Using CP2K 2026.2 with PBE, the band gaps were calculated for 8 crystals that contain fluorine. The table shows the results. The crystal structures were relaxed beforehand with rev-vdW-DF2, a different method from the one used for these values. Unlike the other columns, the mean atomic mass is not calculated but taken from the formula.

```
crystal,structure,band gap (eV),mean atomic mass (u)
GeF2,Pnma,4.15,36.88
GeF2,P2_12_12_1,4.10,36.88
GeF2,fluorite,3.82,36.88
GeF2,rutile,2.96,36.88
WO2F2,Pmc2_1,2.04,50.77
MoPF,P-6m2,0.00,48.64
PTeF,P-6m2,0.00,59.19
NbPF,P-6m2,0.00,47.63
```

A higher mean atomic mass mostly goes with a smaller band gap in this table. WO2F2 goes against this tendency. Its mean atomic mass is higher than that of NbPF (50.77 u against 47.63 u), yet its band gap, 2.04 eV, is larger than the 0.00 eV of NbPF. Splitting the table, the 3 crystals that contain phosphorus give a mean band gap of 0.00 eV and the remaining ones 3.41 eV.

As a rule, PBE tends to give smaller band gaps than those found by measurement.